Below are 10 films that contain tungsten. For each one, the table shows the work function and density of states near the Fermi level that come out of our PBEsol calculations in Quantum ESPRESSO. Before these calculations, we relax the crystal structures with a different method, PBE.

| crystal | crystal structure | film | work function (eV) | DOS within 0.2 eV of the Fermi level (states/eV per atom) |
|---|---|---|---|---|
| TiWN(11-20) | P3m1 | 7.5 Å | 3.7 | 0.685 |
| InW2N3(10-10) | – | 8 Å, In at the surface | 3.8 | 0.423 |
| TaW(100) | Cmmm | 9.7 Å | 4.1 | 1.212 |
| W3Mo2(100) | C2/m | 19.5 Å | 4.4 | 0.651 |
| WN(11-20) | WC type | 8.6 Å | 4.6 | 0.539 |
| NbWMo(010) | Fmm2 | 11.4 Å | 4.7 | 0.831 |
| TaWMo(010) | Fmm2 | 9.2 Å | 4.7 | 0.739 |
| W2SO3(100) | – | 10 Å, S at the surface | 4.8 | 0.339 |
| Ni4W(001) | I4/m | 7.1 Å | 4.9 | 0.948 |
| WO2(100) | – | 10 Å, O at the surface | 5.9 | 0.333 |

Sorting by work function doesn't sort the crystals by density of states near the Fermi level in any clear way. TaW(100) has the highest density of states near the Fermi level in the table, 1.212 states/eV per atom, and WO2(100) has the lowest, 0.333 states/eV per atom.